# Table of work function and density of states near the Fermi level for films with (010) faces

The data cover 10 films with (010) faces. Their work function and density of states near the Fermi level were computed in VASP 6.6.1 at the r2SCAN level. A prior relaxation with PBE provided the structures for these calculations.

```
crystal	crystal structure	film	work function (eV)	DOS within 0.2 eV of the Fermi level (states/eV per atom)
Ta2NbC3(010)	Immm	6.7 Å	3.50	0.35
NiPdGe(010)	Amm2	5.5 Å	4.66	0.42
TiAl2(010)	Cmmm	18.2 Å	4.34	0.44
AlNiCu(010)	Imm2	5.0 Å	4.43	0.45
TiTaAl4(010)	Amm2	7.9 Å	4.38	0.46
Al6Co(010)	Immm	5.6 Å	4.44	0.49
Zr2SiGe(010)	P2_1/m	3.9 Å	3.92	0.55
TiNbO4(010)	Cmmm	10.2 Å	4.21	0.59
NbW(010)	Cmmm	11.4 Å	4.64	0.85
W2Mo(010)	Cmmm	9.5 Å	3.97	0.95
```

The largest value of the work function is 4.66 eV, for NiPdGe(010). The smallest is 3.50 eV, for Ta2NbC3(010). In this table, the density of states near the Fermi level does not follow the work function in any clear way. The work function is almost equal for NiPdGe(010) (4.66 eV) and NbW(010) (4.64 eV). The density of states near the Fermi level is 0.42 states/eV per atom for NiPdGe(010) and 0.85 states/eV per atom for NbW(010).